Properties of point defects in crystals that contain tin: change in volume per atom and density of states near the Fermi level

Listed here are 13 point defects in crystals that contain tin with their change in volume per atom and density of states near the Fermi level. The values were calculated with PBE, using VASP 6.6.1.

```
crystal    crystal structure                      defect  change in volume (%)  DOS within 0.4 eV of the Fermi level (states/eV per atom)
SiSn                     R3m                       25% P                 6.579                                                        0.2
AuPdSn2                P-3m1  Ga-doped, cell of 36 atoms                 1.099                                                        0.4
Si2GeSn                 P3m1  Pb-doped, cell of 36 atoms                 0.588                                                        0.1
CuAu2Sn3               P-31m                    12.5% Ga                 0.535                                                        0.4
La3Sn             Cu3Au type  Bi-doped, cell of 32 atoms                 0.279                                                        1.2
Cu3Ag3Sn2               Pmm2                    16.7% Au                 0.142                                                        0.3
CuAg2Sn                 Pmm2                    6.25% Au                 0.044                                                        0.3
Au4SnBi                   R3  Pb-doped, cell of 24 atoms                -0.013                                                        0.3
CuAuSnBi                P3m1  Ga-doped, cell of 36 atoms                -0.763                                                        0.4
Cu2SnBi                P-6m2  As-doped, cell of 32 atoms                -1.016                                                        0.4
KAu4Sn2               I4/mcm  Na-doped, cell of 28 atoms                -1.448                                                        0.3
SiGe2Sn3                P3m1   N-doped, cell of 24 atoms                -3.873                                                        0.2
SiGe2Sn                   Pm   C-doped, cell of 24 atoms                -4.960                                                        0.1
```

No consistent connection between the change in volume per atom and the density of states near the Fermi level can be seen among these crystals. No crystal in the table exceeds the change in volume per atom of SiSn with 25% P, which is 6.579 %, and none falls below that of C-doped SiGe2Sn, which is -4.960 %. Splitting the table gives a mean change in volume per atom of -2.748 % for the 3 crystals that contain germanium and of 0.544 % for all others.